We calculated the mean nearest-neighbour distance and formation energy of 8 crystals of space group Im-3m with PBEsol in VASP, and the table collects the results. Unlike the other columns, the mean atomic mass comes directly from the formula, not from the calculations.

```
crystal      mean nearest-neighbour distance (Å)  formation energy (eV/atom)  mean atomic mass (u)
Ba4ZrHf3O12                               2.2498                     -3.4668                 68.40
Ba4HfNb3O12                               2.2113                     -3.0875                 59.93
Ca12Si3SnO4                               2.5379                     -1.5854                 37.39
Mg4Au3Rh                                  2.7770                     -0.5612                 98.88
MnGa4                                     2.3892                     -0.2096                 66.77
Ti3AlCu4                                  2.6136                     -0.1048                 53.10
YAl4Ni3                                   2.6747                     -0.0786                 46.61
RuW7                                      2.7182                      0.0867                173.49
```

The mean nearest-neighbour distance and the formation energy tend to rise together: a larger mean nearest-neighbour distance usually means a higher formation energy. For Mg4Au3Rh and Ti3AlCu4, the mean nearest-neighbour distance is 2.7770 Å and 2.6136 Å, and the formation energy is -0.5612 eV/atom and -0.1048 eV/atom. Here the crystal with the larger mean nearest-neighbour distance has the lower formation energy, against the tendency. RuW7 has the highest formation energy in the table, 0.0867 eV/atom, and Ba4ZrHf3O12 the lowest, -3.4668 eV/atom. Of the crystals listed, 3 contain oxygen. Their mean formation energy is -2.7132 eV/atom, compared with -0.1735 eV/atom for the others.